Calculations with r2SCAN in VASP give the maximum atomic spin moment and maximum gap near the Fermi level of the 13 point defects in crystals that contain oxygen collected in the table.

```
crystal     crystal structure                                      defect  max. spin moment of an atom (μB)  max. gap near the Fermi level (eV)
LiLa2FeO6                 R-3                   S-doped, cell of 40 atoms                             2.565                                0.88
CoCO3                    R-3c                                       25% B                             2.906                                0.98
Nb2Cu3O8                  P-1                   N-doped, cell of 26 atoms                             0.653                                1.25
MgCr2O4              I4_1/amd                   F-doped, cell of 28 atoms                             3.222                                1.46
In2O3                    Ia-3  In vacancy (site 1 of 2), cell of 39 atoms                             0.317                                1.50
ScFeBi2O6                  R3                                    16.7% Cl                             3.615                                1.60
Zr3Hf3N4O6                 Cm  Zr vacancy (site 3 of 3), cell of 31 atoms                             0.922                                1.65
InBO3                    R-3c                   N-doped, cell of 40 atoms                             0.600                                2.06
Ag2ReTcO8                 I-4  Ag vacancy (site 1 of 2), cell of 23 atoms                             0.233                                2.09
SbAsO4                      –            N-doped, sheet, cell of 24 atoms                             0.605                                2.32
Zr3TiO8                 I-42m  Zr vacancy (8-fold site), cell of 23 atoms                             0.637                                2.34
LiIO3                    P6_3            F interstitial, cell of 31 atoms                             0.129                                3.32
CaAs2O6                 P-31m                  Sn-doped, cell of 27 atoms                             0.071                                4.06
```

As a rule, though not always, the crystals whose maximum atomic spin moment is larger are those whose maximum gap near the Fermi level is smaller. The tendency has exceptions. One is ScFeBi2O6 with 16.7% Cl, which has a larger maximum atomic spin moment than S-doped LiLa2FeO6 (3.615 μB against 2.565 μB) but a maximum gap near the Fermi level of 1.60 eV, larger than the 0.88 eV of S-doped LiLa2FeO6.